**Notes on lattice parameter b, density of states near the Fermi level and lattice parameter c in crystals of space group P2_1 that contain germanium**

Calculated lattice parameter b, density of states near the Fermi level and lattice parameter c for 8 crystals of space group P2_1 that contain germanium (LDA, SIESTA).

```
crystal  b (Å)  DOS within 0.2 eV of the Fermi level (states/eV per atom)  c (Å)
CoPtGe2  4.547                                                       0.51  5.377
PdWGe2   4.824                                                       0.31  5.050
IrMoGe2  4.829                                                       0.65  4.962
WMoGe2   4.924                                                       0.66  4.929
PdIrGe2  4.906                                                       0.54  4.907
RuMoGe2  4.847                                                       0.64  4.877
CoPdGe2  4.722                                                       0.52  4.829
CoNiGe2  4.589                                                       0.50  4.582
```

Range of lattice parameter c: from 4.582 Å for CoNiGe2 up to 5.377 Å for CoPtGe2. The lattice parameter b does not follow the lattice parameter c in any obvious way across these crystals. In the series CoNiGe2 4.582 Å, CoPdGe2 4.829 Å, CoPtGe2 5.377 Å, where a single element is exchanged down its group, each step increases the lattice parameter c.